# Table of crystals that contain lutetium with mean nearest-neighbour distance, phonon-limited resistivity at 300 K and electron–phonon coupling constant

The table lists mean nearest-neighbour distance, phonon-limited resistivity at 300 K and electron–phonon coupling constant for 10 crystals that contain lutetium. We compute all values with r2SCAN in the unnamed code.

| crystal | structure | mean nearest-neighbour distance (Å) | resistivity from phonons at 300 K (μΩ cm) | electron–phonon coupling λ |
|---|---|---|---|---|
| LuRh3B | Pm-3m | 2.2425 | 24 | 0.27 |
| Lu3MgO | Pm-3m | 2.5358 | 36 | 0.41 |
| Lu2AlSi2 | Immm | 2.6320 | 21 | 0.38 |
| LuAl2 | cubic Laves | 2.8803 | 21 | 0.35 |
| Lu2Y2O | P4/mmm | 2.6035 | 81 | 0.75 |
| LuPt3 | Cu3Au type | 2.8658 | 15 | 0.32 |
| LuH2 | fluorite | 2.1620 | 14 | 0.33 |
| Lu3Sb2S | P-3m1 | 2.8951 | 39 | 0.36 |
| LuAu2 | I4/mmm | 2.9394 | 8 | 0.18 |
| Lu4O | Pm-3m | 2.5932 | 72 | 0.90 |

The electron–phonon coupling constant spans from 0.18 for LuAu2 to 0.90 for Lu4O. The phonon-limited resistivity at 300 K and the electron–phonon coupling constant tend to rise together here: a higher phonon-limited resistivity at 300 K usually comes with a larger electron–phonon coupling constant.

Not every pair follows the pattern. For LuRh3B and LuH2, the phonon-limited resistivities at 300 K are 24 μΩ cm and 14 μΩ cm, so LuRh3B has the higher phonon-limited resistivity at 300 K, yet the electron–phonon coupling constants are 0.27 and 0.33, and the electron–phonon coupling constant of LuRh3B is the smaller one. Among these crystals, 3 contain oxygen. Their electron–phonon coupling constant averages 0.69, while the rest average 0.31.